## A table of calculated distance to the site's neighbours and maximum gap near the Fermi level for point defects in crystals that contain phosphorus

Calculations with PBE in the unnamed plane-wave code gave the distance to the site's neighbours and maximum gap near the Fermi level for 11 point defects in crystals that contain phosphorus, which are tabulated below.

| crystal | crystal structure | defect | mean distance to neighbours (Å) | max. gap near the Fermi level (eV) |
|---|---|---|---|---|
| Ga5In2As2P5 | R3m | S-doped, cell of 42 atoms | 2.5049 | 0.22 |
| Al2In5AsP6 | Imm2 | 20% Sn | 2.5930 | 0.26 |
| Ga5As4P | R3m | Zn-doped, cell of 30 atoms | 2.4361 | 0.28 |
| Ga5InAsP5 | P3m1 | 5% Ti | 2.4547 | 0.29 |
| In6AsP5 | C222 | Zn-doped, cell of 24 atoms | 2.4408 | 0.36 |
| Ga3AsP2 | Cm | 16.7% Hg | 2.5489 | 0.37 |
| Al4SbAs2P | P-42m | N-doped, cell of 64 atoms | 2.0360 | 0.42 |
| InP | wurtzite | Cd-doped, cell of 36 atoms | 2.5752 | 0.50 |
| Al4SbAsP2 | Pm | Se-doped, cell of 32 atoms | 2.5763 | 0.53 |
| Al2Ga4As3P3 | Cm | Si-doped, cell of 36 atoms | 2.4088 | 1.04 |
| Al2AsP | Cm | Te-doped, cell of 48 atoms | 2.7015 | 1.46 |

The distance to the site's neighbours and the maximum gap near the Fermi level did not follow each other in any evident way.